Here 7 crystals of three elements are listed with density, maximum atomic spin moment and mean nearest-neighbour distance. These values were calculated in the unnamed plane-wave code with r2SCAN+D3(BJ).

\begin{tabular}{lrrr}
\hline
crystal & density (g/cm³) & max. spin moment of an atom (μB) & mean nearest-neighbour distance (Å) \\
\hline
Sm2Hf2O7 (Fd-3m) & 8.7 & 4.9 & 2.1282 \\
TiReS4 (P-6m2) & 5.5 & 0.4 & 2.4047 \\
Nb3ReSe8 (Cm) & 7.1 & 0.5 & 2.5563 \\
VSnS4 (C2/m) & 4.0 & 1.1 & 2.4309 \\
YV3O6 (R3) & 5.2 & 1.6 & 1.9926 \\
Nd2Hf2O7 (Fd-3m) & 8.4 & 2.9 & 2.1359 \\
V3ReS8 (Pmm2) & 4.8 & 0.9 & 2.3441 \\
\hline
\end{tabular}

At 4.9 μB, Sm2Hf2O7 has the largest maximum atomic spin moment in the table. At the other end stands TiReS4, with 0.4 μB. Crystals with a larger maximum atomic spin moment mostly have a smaller mean nearest-neighbour distance. The rule has exceptions. Compare Sm2Hf2O7 with YV3O6. The maximum atomic spin moment of Sm2Hf2O7 is larger: 4.9 μB against 1.6 μB. The mean nearest-neighbour distance of Sm2Hf2O7 is larger: 2.1282 Å against 1.9926 Å. The mean maximum atomic spin moment is 3.1 μB for crystals that contain oxygen. There are 3 of them. The remaining crystals average 0.7 μB.